## Sheets that contain selenium compared by minimum direct gap, ionisation energy and electron affinity

This table covers 8 sheets that contain selenium. The minimum direct gap, ionisation energy and electron affinity shown for each were calculated with PBEsol+D3(BJ), with GPAW as the code. For the structures, we relied on a prior relaxation with PBE+D3(BJ).

```
crystal                          form  minimum direct gap (eV)  ionisation energy (eV)  electron affinity (eV)
Bi2Sb4Te3Se6                 2 layers                     0.53                    5.08                    4.58
Bi2Se2S       turned 180°, Se over Bi                     0.61                    5.50                    4.92
Bi2TeSe2                     3 layers                     0.62                    5.28                    4.67
SnSe2                        5 layers                     0.78                    5.84                    5.38
Ga4TeSe3                     2 layers                     1.26                    5.25                    4.06
Ga2SeS                       4 layers                     1.38                    5.50                    4.14
GaSe                         2 layers                     1.49                    5.26                    3.81
GeAsSe                       3 layers                     1.62                    5.30                    3.80
```

The electron affinity is largest for SnSe2 (5.38 eV) and smallest for GeAsSe (3.80 eV). As a rule of thumb for this table, the larger the minimum direct gap, the smaller the electron affinity, although the trend is not strict. The trend does not hold for SnSe2 and Bi2Sb4Te3Se6. The minimum direct gap is 0.78 eV for SnSe2 and 0.53 eV for Bi2Sb4Te3Se6, while the electron affinity is 5.38 eV for SnSe2, which is larger than the 4.58 eV of Bi2Sb4Te3Se6. The mean electron affinity is 4.00 eV for the group of 3 crystals that contain gallium, against 4.67 eV outside that group.